**Calculated elastic constant C44 and band gap of crystals of space group R-3 that contain fluorine**

Calculations with PBEsol in the unnamed code gave the elastic constant C44 and band gap of 9 crystals of space group R-3 that contain fluorine, which are collected in this table.

\begin{tabular}{lrr}
\hline
crystal & C44 (GPa) & band gap (eV) \\
\hline
TiMnF6 & 24.30 & 1.17 \\
GaInF6 & 48.73 & 4.49 \\
MgHfF6 & 58.87 & 7.58 \\
MnCoF6 & 50.88 & 0.00 \\
RbPF6 & 5.05 & 7.26 \\
MnNiF6 & 58.34 & 0.91 \\
NbGaF6 & 0.69 & 3.25 \\
CoPtF6 & 49.28 & 0.36 \\
MnFeF6 & 19.78 & 0.00 \\
\hline
\end{tabular}

A pair with nearly equal elastic constant C44 was MgHfF6, at 58.87 GPa, and MnNiF6, at 58.34 GPa. The band gap was 7.58 eV for the first and 0.91 eV for the second. Within this table, no clear connection was found between the elastic constant C44 of a crystal and its band gap. Averaged over the 4 crystals that contain manganese, the band gap was 0.52 eV. For the rest it was 4.59 eV.